The table lists the density and volume per atom of 8 crystals that contain nitrogen, as calculated with PBE+D3(BJ) in VASP 6.6.1. The mean atomic mass column is obtained from the formula alone, not from the calculations.

```
crystal           mean atomic mass (u)  density (g/cm³)  volume per atom (Å³)
B12N11 (Cm)                         12             2.25                  9.11
Ta2N (P-31m)                       125            15.78                 13.19
PN (rock salt)                      22             3.73                 10.00
VN2 (I4/mcm)                        26             5.83                  7.50
TaN (NiAs type)                     97            15.14                 10.69
PH12C6SN3 (R3m)                      8             1.54                  8.87
SiH8N2F6 (Fm-3m)                    10             2.16                  8.05
HfN (NiAs type)                     96            13.97                 11.44
```

When the crystals are compared by density, those with the higher values are mostly found to have a larger volume per atom too. VN2 and B12N11 go against this. Although the density of VN2 (5.83 g/cm³) is higher than that of B12N11 (2.25 g/cm³), a smaller volume per atom is obtained for VN2: 7.50 Å³ against 9.11 Å³. Mean atomic mass divided by volume per atom gives the density. When u and Å³ are used, multiplication by 1.6605 yields g/cm³. The volume per atom of Ta2N, 13.19 Å³, is the largest value in the table. At the other end, 7.50 Å³ is obtained for VN2.